**Density, transverse speed of sound and Young's modulus in crystals that contain oxygen**

For 8 crystals that contain oxygen I computed the density, transverse speed of sound and Young's modulus using HSE06 as implemented in the unnamed code. The values are collected below.

```json
[
  {"crystal": "AlIrO4", "structure": "I4_1md", "density (g/cm³)": 8.1, "transverse speed of sound (km/s)": 4.07, "Young's modulus (GPa)": 345.54},
  {"crystal": "BaCaAlRuO6", "structure": "F-43m", "density (g/cm³)": 5.8, "transverse speed of sound (km/s)": 4.35, "Young's modulus (GPa)": 274.37},
  {"crystal": "AlGaCu2O4", "structure": "R-3m", "density (g/cm³)": 5.7, "transverse speed of sound (km/s)": 3.54, "Young's modulus (GPa)": 189.34},
  {"crystal": "PdIrO2", "structure": "R-3m", "density (g/cm³)": 11.1, "transverse speed of sound (km/s)": 2.42, "Young's modulus (GPa)": 176.37},
  {"crystal": "LaWO4", "structure": "Cmmm", "density (g/cm³)": 7.5, "transverse speed of sound (km/s)": 2.74, "Young's modulus (GPa)": 152.01},
  {"crystal": "MgO", "structure": "wurtzite", "density (g/cm³)": 2.8, "transverse speed of sound (km/s)": 4.20, "Young's modulus (GPa)": 132.16},
  {"crystal": "MgNb2O6", "structure": "C2/m", "density (g/cm³)": 4.6, "transverse speed of sound (km/s)": 3.20, "Young's modulus (GPa)": 123.50},
  {"crystal": "SnO2", "structure": "I-42d", "density (g/cm³)": 3.6, "transverse speed of sound (km/s)": 1.52, "Young's modulus (GPa)": 21.16}
]
```

There is a tendency for the Young's modulus to be higher in crystals whose density is higher, but it does not hold for every pair. Compare PdIrO2 with BaCaAlRuO6: the first has the higher density (11.1 g/cm³ against 5.8 g/cm³) and still the lower Young's modulus (176.37 GPa against 274.37 GPa). Of all entries, PdIrO2 comes out with the highest density (11.1 g/cm³), while MgO has the lowest (2.8 g/cm³).